Using VASP with PBEsol, the band gap and effective electron mass were calculated for 13 crystals of space group C2 that contain oxygen, and the results are collected in the table below. It should be said that the mean atomic mass is taken from the formula and not from the calculations.

| crystal | band gap (eV) | electron mass (mₑ) | mean atomic mass (u) |
|---|---|---|---|
| Hf3GeO8 | 4.62 | 0.711 | 61.34 |
| LaYAg2W4O16 | 2.77 | 1.282 | 59.79 |
| LaScHf2O7 | 4.10 | 0.513 | 59.35 |
| AlInCu2W4O16 | 0.81 | 1.629 | 52.51 |
| Rb2Ag2SiGeO6 | 1.42 | 0.416 | 48.62 |
| TaNb3Ga4O16 | 3.14 | 1.065 | 41.44 |
| MgZn4CdO6 | 0.70 | 0.142 | 41.19 |
| Si2GePbO8 | 1.97 | 0.799 | 38.67 |
| KNa2Ti2AgO6 | 1.85 | 0.634 | 32.06 |
| Na4TiSnO6 | 3.00 | 0.769 | 29.54 |
| V2ZnO6 | 2.51 | 3.354 | 29.25 |
| ZrSi2GeO8 | 4.58 | 0.665 | 29.00 |
| ScGaSi2O7 | 4.15 | 0.625 | 25.71 |

In this table, there is no clear relation between the band gap and the mean atomic mass.